### The Poisson's ratio and shear modulus of crystals that contain hafnium

The following table gathers calculated Poisson's ratio and shear modulus for 18 crystals that contain hafnium. The calculations were performed in UPET at the PET-OMat-S level.

| crystal | Poisson's ratio | shear modulus (GPa) |
|---|---|---|
| CaHfN2 (P4/nmm) | 0.38 | 29.9 |
| HfZnO3 (R-3) | 0.41 | 29.2 |
| ZrHfTi2N2 (Cmmm) | 0.30 | 87.6 |
| HfTiCo4Si4 (Cmmm) | 0.29 | 88.2 |
| HfTi2MoSi4 (Pm) | 0.26 | 89.3 |
| Hf6AlSn (Pm-3) | 0.31 | 46.3 |
| HfTi2NbN4 (C2/m) | 0.28 | 132.1 |
| HfTa3Si2 (Fmm2) | 0.26 | 105.2 |
| HfTiCoSi2 (I-4m2) | 0.36 | 50.0 |
| Zr5HfN8 (I-4) | 0.41 | 23.1 |
| Hf3P4 (I-43d) | 0.30 | 61.1 |
| HfTi2TaO8 (Pmmm) | 0.30 | 94.7 |
| Zr2Hf2TiN5 (Immm) | 0.27 | 134.2 |
| Hf5NbCN5 (P3m1) | 0.26 | 145.0 |
| ZrHf2VO8 (Cmmm) | 0.29 | 97.8 |
| HfTi2N3 (Immm) | 0.26 | 144.8 |
| Hf2TiNbN4 (Pmmm) | 0.29 | 130.9 |
| HfTaNbC3 (P-3m1) | 0.23 | 179.2 |

At 179.2 GPa, the shear modulus of HfTaNbC3 is the highest in the table, whereas that of Zr5HfN8, at 23.1 GPa, is the lowest. A higher Poisson's ratio tends to go with a lower shear modulus in this table. Compare Hf2TiNbN4 with HfTi2MoSi4: the Poisson's ratio is higher for Hf2TiNbN4 (0.29, against 0.26), whereas the shear modulus is higher (130.9 GPa, against 89.3 GPa). The tendency is also broken by Zr2Hf2TiN5 and HfTa3Si2. Of the two, Zr2Hf2TiN5 has the higher Poisson's ratio, 0.27 as against 0.26, while its shear modulus (134.2 GPa) is nonetheless higher than that of HfTa3Si2 (105.2 GPa). If one separates the 4 crystals that contain niobium from the others, the mean shear modulus is 146.8 GPa in the first group and 77.2 GPa in the second.